Here we turn to 14 crystals that contain selenium. Their elastic constant C13, Debye temperature and volume per atom, as listed in the table, come from calculations with PET-OMAD-S performed in UPET 0.3.1.

| crystal | structure | C13 (GPa) | elastic Debye temperature (K) | volume per atom (Å³) |
|---|---|---|---|---|
| Ca2MgSe3 | P-3m1 | 34.17 | 333 | 23.48 |
| Mg2Cd6Se5S3 | R3m | 50.62 | 287 | 20.82 |
| KYSe2 | R-3m | 23.42 | 261 | 28.09 |
| ZnGa2Se4 | I-4 | 30.60 | 261 | 23.51 |
| Zn2TeSe | R3m | 32.31 | 238 | 25.16 |
| BPSe4 | I-4 | 26.81 | 231 | 22.16 |
| CdSn3Se4 | R-3m | 47.38 | 201 | 25.31 |
| CdSnPbSe3 | P3m1 | 43.15 | 201 | 25.60 |
| Sn5Te4Se | I4/mmm | 7.58 | 195 | 30.07 |
| In4Se3 | R-3m | 42.40 | 185 | 25.28 |
| Cd4Se3S | P-4m2 | 47.59 | 185 | 27.25 |
| Cd3HgTeSe3 | P3m1 | 33.64 | 160 | 29.74 |
| Hg4Se3S | P-4m2 | 46.99 | 145 | 27.92 |
| Hg2TeSe | P-4m2 | 39.87 | 133 | 31.71 |

Broadly speaking, volume per atom and Debye temperature move in opposite directions: the crystals whose volume per atom is larger mostly show a lower Debye temperature. The tendency is not without exceptions. Thus KYSe2 has a larger volume per atom than In4Se3 (28.09 Å³ against 25.28 Å³), yet its Debye temperature is higher: 261 K compared with 185 K. Another departure concerns Sn5Te4Se, whose volume per atom of 30.07 Å³ is larger than the 27.92 Å³ of Hg4Se3S. Even so, the Debye temperature of Sn5Te4Se (195 K) is higher than that of Hg4Se3S (145 K). The highest Debye temperature in the table, 333 K, belongs to Ca2MgSe3, whereas Hg2TeSe has the lowest, 133 K. Despite an almost equal volume per atom, 28.09 Å³ for KYSe2 and 27.92 Å³ for Hg4Se3S, the two crystals show a distinctly different Debye temperature: 261 K and 145 K, respectively. Of the crystals listed, 3 contain mercury. Their mean Debye temperature is 146 K, against 234 K for the remainder.